**Table of distance to the site's neighbours and change in volume per atom for point defects in crystals that contain tin**

The table below lists distance to the site's neighbours and change in volume per atom for 13 point defects in crystals that contain tin, calculated with PBEsol in VASP 6.6.1.

| crystal | crystal structure | defect | mean distance to neighbours (Å) | change in volume (%) |
|---|---|---|---|---|
| SnSiO4 | C222_1 | 12.5% Cl | 2.088 | 19.638 |
| Si3Ge4Sn | Pmm2 | 16.7% In | 2.582 | 3.578 |
| SiGe2Sn3N8 | Pm | 12.5% C | 1.837 | 1.823 |
| Si4Ge3Sn5 | P3m1 | 20% Sb | 2.737 | 1.438 |
| Ba3Ti2SnO9 | Cmm2 | 11.1% N | 2.055 | 1.317 |
| CuAg5Sn2 | P2_1/m | 12.5% Bi | 2.997 | 1.194 |
| ZnAg2SnO4 | P-3m1 | 25% Mg | 1.963 | 1.028 |
| NaSnN | P6_3mc | 12.5% Sb | 2.147 | 0.985 |
| SiSn | Imm2 | 6.67% Ge, −1.2% biaxial strain in the (001) plane | 2.616 | 0.496 |
| InAuSn2 | P-6m2 | 25% Zn | 2.840 | −0.650 |
| Si2SnC3 | P3m1 | N-doped, cell of 24 atoms | 2.040 | −0.980 |
| Si3Ge3Sn4 | Imm2 | 12.5% As | 2.524 | −1.264 |
| ZrSn3S8 | R-3m | 16.7% Ga | 2.487 | −2.358 |

The change in volume per atom is largest for SnSiO4 with 12.5% Cl, with 19.638 %, and smallest for ZrSn3S8 with 16.7% Ga, with −2.358 %. There is no clear link between distance to the site's neighbours and change in volume per atom in this set.

With distances to the site's neighbours of 2.088 Å and 2.055 Å, SnSiO4 with 12.5% Cl and Ba3Ti2SnO9 with 11.1% N are close in distance to the site's neighbours, yet the change in volume per atom is 19.638 % for SnSiO4 with 12.5% Cl and 1.317 % for Ba3Ti2SnO9 with 11.1% N. The mean change in volume per atom is 7.328 % for the 3 crystals that contain oxygen and 0.426 % for the rest.